### Change in volume per atom, substitution energy and maximum gap near the Fermi level results for germanium-doped crystals

Calculations with r2SCAN in VASP were carried out for 9 germanium-doped crystals. The table lists the resulting change in volume per atom, substitution energy and maximum gap near the Fermi level.

```
crystal      crystal structure                      defect  change in volume (%)  substitution energy (eV)  max. gap near the Fermi level (eV)
GaTlTe2                 I4/mcm  Ge-doped, cell of 32 atoms                  0.06                       1.3                               0.277
Al2Ga4As3P3               P3m1  Ge-doped, cell of 36 atoms                  0.71                       1.9                               1.169
GaInO3                     R3c  Ge-doped, cell of 40 atoms                  0.85                       2.1                               2.154
AlGaAsP                    R3m  Ge-doped, cell of 28 atoms                  0.42                       2.3                               1.634
Al4As3P                    R3m  Ge-doped, cell of 32 atoms                  1.06                       2.5                               1.447
AlCuS2                   I-42d  Ge-doped, cell of 32 atoms                  1.28                       3.3                               1.032
KAlSiO4                   P31c  Ge-doped, cell of 42 atoms                  1.11                       4.0                               5.038
LiBC                  P6_3/mmc  Ge-doped, cell of 54 atoms                  3.51                       4.3                               1.038
ScAl2GaO6                   R3  Ge-doped, cell of 40 atoms                  2.08                       6.2                               3.185
```

Ge-doped ScAl2GaO6 came out with the highest substitution energy, 6.2 eV. At the other end, Ge-doped GaTlTe2 gave 1.3 eV. As a rule, where the change in volume per atom was larger, the substitution energy was higher too. Ge-doped Al2Ga4As3P3 and Ge-doped AlGaAsP went against this trend. Ge-doped Al2Ga4As3P3 had the larger change in volume per atom of the two (0.71 % against 0.42 %), yet its substitution energy was lower: 1.9 eV against 2.3 eV. All defects were neutral, and their energies referred to atoms exchanged with the pure elements.